For 9 crystals of space group R3m, the table gives the volume per atom and formation energy, as calculated with PBEsol in GPAW. Unlike the other columns, the mean atomic mass is not a result of the calculations but of the formula.

| crystal | mean atomic mass (u) | volume per atom (Å³) | formation energy (eV/atom) |
|---|---|---|---|
| GeSnSeS | 75.6 | 22.701 | −0.353 |
| SnGeSiC | 57.9 | 18.445 | 0.372 |
| ZrVWC2 | 70.0 | 12.013 | −0.423 |
| AlInBiAs | 106.4 | 29.875 | −0.078 |
| AlIn3SbP3 | 73.3 | 25.990 | −0.209 |
| BeGeAsP | 46.9 | 18.460 | −0.146 |
| Sb3As4P | 87.0 | 23.796 | 0.039 |
| Li3GaIn | 41.1 | 16.715 | −0.325 |
| Ga2AsP | 61.3 | 21.978 | −0.336 |

Volume per atom and mean atomic mass mostly rise together: a larger volume per atom usually means a higher mean atomic mass. Counterexample: BeGeAsP and ZrVWC2. Volume per atom: 18.460 Å³ and 12.013 Å³. Mean atomic mass: 46.9 u and 70.0 u. So BeGeAsP has the larger volume per atom and yet the lower mean atomic mass.

Average volume per atom of the 3 crystals that contain indium: 24.193 Å³. Of the others: 19.566 Å³. The volume per atom is largest for AlInBiAs (29.875 Å³) and smallest for ZrVWC2 (12.013 Å³).

Some of these crystals exist only on paper, and calculations of this kind do not show which of them can be made.